## Calculated ionisation energy, electron affinity and minimum direct gap of films with (11-20) faces

For 6 films with (11-20) faces, we calculated ionisation energy, electron affinity and minimum direct gap with PBEsol+D3(BJ) in PySCF 2.15.1. The results are in the table. Before the calculations, the structures were relaxed with PBEsol.

| crystal | crystal structure | film | ionisation energy (eV) | electron affinity (eV) | minimum direct gap (eV) |
|---|---|---|---|---|---|
| Al3In2P5(11-20) | R3m | 8.0 Å | 5.6 | 4.29 | 1.54 |
| Al2In3As2P3(11-20) | R3m | 8.2 Å | 5.4 | 4.17 | 1.52 |
| HgPbTeS(11-20) | R3m | 9.6 Å | 5.0 | 3.69 | 1.34 |
| HgCdTe2(11-20) | P3m1 | 9.2 Å | 5.1 | 3.80 | 1.34 |
| Al2AsP(11-20) | R3m | 9.9 Å | 5.4 | 4.67 | 1.18 |
| Cd2AsCl(11-20) | P3m1 | 6.7 Å | 5.2 | 4.25 | 1.00 |

The ionisation energy and the electron affinity mostly go together: a higher ionisation energy usually means a larger electron affinity. Al3In2P5(11-20) is an exception. Its ionisation energy is higher than that of Al2AsP(11-20) (5.6 eV against 5.4 eV), but its electron affinity is smaller (4.29 eV against 4.67 eV). The 3 crystals that contain phosphorus have a mean ionisation energy of 5.5 eV. For the others, the mean is 5.1 eV.